**Computed density of states near the Fermi level and lattice parameter a for crystals of space group Pmmm that contain platinum**

The table below lists the density of states near the Fermi level and lattice parameter a of 7 crystals of space group Pmmm that contain platinum, calculated with PBEsol in GPAW.

```
crystal     DOS within 0.2 eV of the Fermi level (states/eV per atom)  a (Å)
FePd2Pt                                                         0.953   2.71
AlCuAgPt                                                        0.382   3.63
CoNiPtRu                                                        1.597   3.55
Zn4Ag2AuPt                                                      0.290   3.49
Mn2Zn4FePt                                                      0.631   2.70
FePdPt2                                                         0.930   2.71
Zn4AuPd2Pt                                                      0.265   3.54
```

Knowing the density of states near the Fermi level of a crystal in this table gives no clear indication of its lattice parameter a. The 3 crystals that contain zinc have a mean density of states near the Fermi level of 0.395 states/eV per atom, while the others average 0.966 states/eV per atom.